**Calculated elastic constant C13, density and minimum optical phonon frequency of crystals of space group R32**

Here we give the elastic constant C13, density and minimum optical phonon frequency of 13 crystals of space group R32. The values come from PET-OMat-S calculations in UPET 0.3.1.

| crystal | C13 (GPa) | density (g/cm³) | min. optical phonon at Γ (cm⁻¹) |
|---|---|---|---|
| Cr3Ga2Mo3 | 155.66 | 8.81 | 129.96 |
| Ti3Al2W3 | 128.64 | 9.75 | 74.30 |
| Cr3Mo3Pb2 | 78.66 | 10.90 | 65.78 |
| Ta5Mo3 | 172.70 | 14.05 | 82.67 |
| V2Ga3As3 | 52.49 | 6.57 | 53.80 |
| VFeO3 | 127.86 | 4.83 | 157.45 |
| Zr3Ti2Al | 65.71 | 5.45 | 85.71 |
| LiCrC2O6 | 18.93 | 2.91 | 91.49 |
| LiFeC2O6 | 17.91 | 3.01 | 64.33 |
| Cr3Mo3Sn2 | 131.52 | 9.22 | 81.79 |
| Cr3Mo3Ge2 | 169.05 | 8.94 | 139.08 |
| Hf3Ga2W3 | 132.45 | 14.36 | 18.45 |
| Ti3W5 | 179.42 | 13.48 | 99.13 |

As a rule, the elastic constant C13 is higher where the density is higher. The rule does not always hold. Compare Cr3Mo3Pb2 and Cr3Ga2Mo3: density 10.90 g/cm³ and 8.81 g/cm³, elastic constant C13 78.66 GPa and 155.66 GPa. Here the crystal with the higher density has the lower elastic constant C13, against the trend. A further case does not fit either. For Ti3Al2W3 the density is 9.75 g/cm³, and for Cr3Mo3Ge2 it is 8.94 g/cm³. The density of Ti3Al2W3 is therefore higher. Its elastic constant C13, however, is lower: 128.64 GPa for Ti3Al2W3 and 169.05 GPa for Cr3Mo3Ge2. The series Cr3Mo3Ge2 169.05 GPa, Cr3Mo3Sn2 131.52 GPa, Cr3Mo3Pb2 78.66 GPa replaces one element by heavier members of its group. The elastic constant C13 falls each time.